Calculated values (PET-OMat-S, UPET) of the mean nearest-neighbour distance and surface energy for 13 films that contain antimony follow.

| crystal | crystal structure | film | mean nearest-neighbour distance (Å) | surface energy (J/m²) |
|---|---|---|---|---|
| Al4InSb5(11-20) | R3m | 8.8 Å | 2.7013 | 0.48 |
| Al3GaSb4(11-20) | R3m | 8.8 Å | 2.6822 | 0.52 |
| NbGeSb(100) | P4/nmm | 3.7 Å | 2.7052 | 1.29 |
| TiGaSb(100) | Fdd2 | 5.3 Å | 2.6505 | 0.61 |
| SnSb(100) | I-4m2 | 12.1 Å | 3.0518 | 0.21 |
| InSb(110) | zinc blende | 11.5 Å | 2.8635 | 0.35 |
| CoOsSb4(110) | P2/m | 11.3 Å | 2.5319 | 0.82 |
| HfNi2Sb(10-10) | P6_3/mmc | 3.7 Å | 2.4463 | 2.10 |
| LiMgSb(110) | half-Heusler | 11.2 Å | 2.7270 | 0.36 |
| HfFe2MoSb2(11-20) | R3m | 8.4 Å | 2.4403 | 1.57 |
| PdSb2(001) | Pa-3 | 9.7 Å | 2.6663 | 0.41 |
| GaIn2Sb2As(010) | Imm2 | 13.5 Å | 2.6696 | 0.36 |
| YSb(001) | rock salt | 18.4 Å | 3.0729 | 0.52 |

- The tendency is clear but not strict: a larger mean nearest-neighbour distance usually means a lower surface energy.
- Compare NbGeSb(100) with PdSb2(001): mean nearest-neighbour distance 2.7052 Å against 2.6663 Å, surface energy 1.29 J/m² against 0.41 J/m². The mean nearest-neighbour distance of NbGeSb(100) is larger, yet its surface energy is higher.
- YSb(001) and GaIn2Sb2As(010) also break the trend. YSb(001) has the larger mean nearest-neighbour distance, 3.0729 Å against 2.6696 Å, yet its surface energy is higher than that of GaIn2Sb2As(010), 0.52 J/m² against 0.36 J/m².
- Nearly equal mean nearest-neighbour distance does not mean nearly equal surface energy. For Al3GaSb4(11-20) and NbGeSb(100) the mean nearest-neighbour distance is 2.6822 Å and 2.7052 Å, the surface energy 0.52 J/m² and 1.29 J/m².